Calculations with UPET at the PET-OMAD-S level supply the change in volume per atom and substitution energy of the 7 point defects in crystals that contain copper assembled in the table.

```
crystal,crystal structure,defect,change in volume (%),substitution energy (eV)
ZnCu,CsCl type,"Nb-doped, cell of 32 atoms",1.8,1.4
CuH,wurtzite,"Pb-doped, cell of 36 atoms",5.3,1.2
Al3Cu2Ir,Cmmm,"Cd-doped, cell of 24 atoms",1.6,0.8
Al8CuPt3,Cmmm,"Ga-doped, cell of 24 atoms",0.1,0.4
CaCuP,P6_3/mmc,"Zn-doped, cell of 24 atoms",0.9,0.2
AlCuTe2,I-42d,"Zn-doped, cell of 32 atoms",-0.3,0.1
AlCu,R-3m,"Zn-doped, cell of 32 atoms",-0.4,0.1
```

The data suggest that the substitution energy is generally higher in crystals whose change in volume per atom is larger. One pair that goes against it is Pb-doped CuH and Nb-doped ZnCu. Although Pb-doped CuH has the larger change in volume per atom, 5.3 % compared with 1.8 %, its substitution energy of 1.2 eV is lower than the 1.4 eV of Nb-doped ZnCu. All defects considered here are neutral, with energies given for atoms exchanged with the pure elements.